The following values are calculated, not measured: formation energy and mean nearest-neighbour distance for 16 crystals of four elements, obtained with r2SCAN in VASP.

```
crystal,structure,formation energy (eV/atom),mean nearest-neighbour distance (Å)
Sr2SnPbO6,Fm-3m,-2.1549,2.22
ScGaCu2O4,R-3m,-2.0461,1.89
MgBeCd2S4,P3m1,-1.0126,2.36
TiVW2S8,Cmm2,-0.8093,2.32
Ba2Pd4BiAs3,I4mm,-0.7672,2.75
Pd2PtIrSi4,Pm,-0.6445,2.41
ZnCd5Te3Se3,Cm,-0.6414,2.66
Cu2PdPtO4,P2/m,-0.5838,1.96
Ni2PtRuSi4,Pm,-0.5698,2.34
In2Cu2Te3S,C2,-0.4200,2.47
TaRe2WP4,Amm2,-0.4199,2.45
AlGaInN3,I4mm,-0.4060,2.00
AlGa3SbAs3,R3m,-0.4017,2.49
In5AsP3N,R3m,-0.1992,2.45
Cd2Ge2Br3N3,R3,-0.1182,2.20
TaRuCN,P-6,0.0070,2.04
```

Sr2SnPbO6 shows the lowest formation energy (-2.1549 eV/atom), and TaRuCN the highest (0.0070 eV/atom). I see no clear relation between the mean nearest-neighbour distance and the formation energy in this table. Of the crystals listed, 3 contain oxygen. Their mean formation energy is -1.5949 eV/atom, while the others have a mean of -0.4925 eV/atom.